Calculated with mBJ in VASP 6.6.1, the minimum direct gap and effective hole mass of 11 crystals of space group P-4m2 are listed here. Before these calculations, all structures had been relaxed with PBEsol. The mean atomic masses are fixed by the formulas and were not calculated.

```
crystal    mean atomic mass (u)  minimum direct gap (eV)  hole mass (mₑ)
InAlSb2                    96.3                    1.192           0.162
GaBP2                      35.6                    1.469           0.305
InBN2                      38.4                    1.656           0.492
GaInP2                     61.6                    2.014           0.276
GaAlP2                     39.7                    2.463           0.353
MgZnTe2                    86.2                    2.687           0.421
ScInN2                     46.9                    2.965           1.181
YAlN2                      36.0                    3.207           1.270
Zr2HfSiO8                  43.1                    3.244           1.570
YTaO4                      55.6                    4.271           1.540
Hf2SiGeO8                  48.8                    4.832           3.123
```

The largest effective hole mass is that of Hf2SiGeO8, at 3.123 mₑ, and the smallest is that of InAlSb2, at 0.162 mₑ. As a rule, though not in every case, the crystals with a larger effective hole mass also have a larger minimum direct gap. An exception is InBN2. Its effective hole mass, 0.492 mₑ, is larger than that of GaAlP2, 0.353 mₑ, but its minimum direct gap, 1.656 eV, is smaller than the 2.463 eV of GaAlP2.